Overview of the calculated density of states at the Fermi level and Fermi velocity of crystals of two elements

The density of states at the Fermi level and Fermi velocity reported here for 8 crystals of two elements are calculated values. They were obtained with VASP, using revTPSS. Structural relaxation was carried out with PBEsol before the calculations reported here. The mean atomic mass depends only on the chemical formula and is therefore not a result of the calculations.

```
crystal  structure  DOS at the Fermi level (states/eV per atom)  mean Fermi velocity (×10⁵ m/s)  mean atomic mass (u)
YGa2        P6/mmm                                        0.410                             6.5                 76.12
YGe2        P6/mmm                                        0.457                             7.3                 78.06
FeO      rock salt                                        0.562                             3.3                 35.92
YMg2        P6/mmm                                        0.706                             4.5                 45.84
CuO      rock salt                                        0.712                             4.8                 39.77
VFe2     CdI2 type                                        1.152                             3.0                 54.21
VMn2     CdI2 type                                        1.174                             3.3                 53.61
VCo2     CdI2 type                                        1.444                             2.5                 56.27
```

In general, a higher Fermi velocity is accompanied by a lower density of states at the Fermi level. One deviation from the trend is found when CuO is compared with FeO: with a higher Fermi velocity (4.8 ×10⁵ m/s against 3.3 ×10⁵ m/s), CuO nevertheless has a density of states at the Fermi level that is higher (0.712 states/eV per atom against 0.562 states/eV per atom). Among the crystals in the table, 3 contain vanadium. Their mean density of states at the Fermi level is 1.257 states/eV per atom, while that of the others is 0.569 states/eV per atom.